### Overview of electron affinity and ionisation energy in films that contain oxygen

Below are the electron affinity and ionisation energy of 9 films that contain oxygen. All values were calculated with PBE using CP2K. PBEsol was used beforehand to relax the crystal structures.

```
crystal           crystal structure    film  electron affinity (eV)  ionisation energy (eV)
YNbO4(100)                     P2_1  15.3 Å                     4.4                    6.94
Na2TaNbO6(11-20)                R-3  11.0 Å                     3.7                    6.56
KLaTi2O6(100)                 I-42m   8.2 Å                     3.7                    6.06
ZrSiO4(110)                I4_1/amd   7.0 Å                     3.6                    7.81
CaLi2GeO4(100)                I-42m   7.7 Å                     3.6                    7.00
LiAlO2(001)                P4_12_12   9.4 Å                     2.6                    6.40
LaLuO3(001)                    Pnma  11.6 Å                     1.8                    4.84
LaY3O6(010)                      Cm   5.5 Å                     1.4                    3.84
CaMgO4(001)                  P2_1/c   5.2 Å                     1.3                    4.56
```

Electron affinity ranges from 1.3 eV for CaMgO4(001) to 4.4 eV for YNbO4(100). The table shows a tendency for a larger electron affinity to go along with a higher ionisation energy. Not every pair follows this. For YNbO4(100), the electron affinity is larger than for ZrSiO4(110) (4.4 eV against 3.6 eV), but the ionisation energy is lower (6.94 eV against 7.81 eV).